We list below the electron affinity and minimum direct gap of 13 films that contain oxygen. None of these numbers is measured: all come from HSE06 calculations run in VASP 6.6.1. The crystal structures used here had been relaxed beforehand with PBEsol.

| crystal | crystal structure | film | electron affinity (eV) | minimum direct gap (eV) |
|---|---|---|---|---|
| CsSO2F(010) | Pnma | 12.6 Å | 1.630 | 5.87 |
| SiO2(001) | P4_32_12 | 8.8 Å | 4.018 | 5.34 |
| La2O3(001) | P-3m1 | 6.0 Å | 1.340 | 5.29 |
| LiNbO3(11-20) | R3c | 5.1 Å | 2.389 | 5.00 |
| Si2N2O(010) | Cmc2_1 | 8.3 Å | 2.999 | 4.56 |
| MgZnO2(11-20) | P3m1 | 9.8 Å | 3.143 | 3.77 |
| La2YCu3O6(110) | C2/m | 7.2 Å | 1.349 | 3.68 |
| ZrTiO4(100) | C2/m | 10.1 Å | 3.484 | 3.60 |
| HfO2(010) | P2_1/c | 7.8 Å | 1.680 | 3.00 |
| MgCdSnO4(010) | – | 10 Å, Mg at the surface | 4.807 | 2.83 |
| Ge3S2O4(101) | – | 7 Å, S at the surface | 4.825 | 2.07 |
| WO3(11-20) | P6/mmm | 12.3 Å | 6.407 | 1.98 |
| Ag2O(111) | Pn-3m | 10.9 Å | 4.233 | 1.50 |

The minimum direct gap ranges from 1.50 eV for Ag2O(111) up to 5.87 eV for CsSO2F(010). On the whole, the electron affinity is smaller where the minimum direct gap is larger, although this is a tendency and not a strict rule. One exception: SiO2(001) has a larger minimum direct gap than La2YCu3O6(110) (5.34 eV against 3.68 eV), while its electron affinity is larger (4.018 eV against 1.349 eV).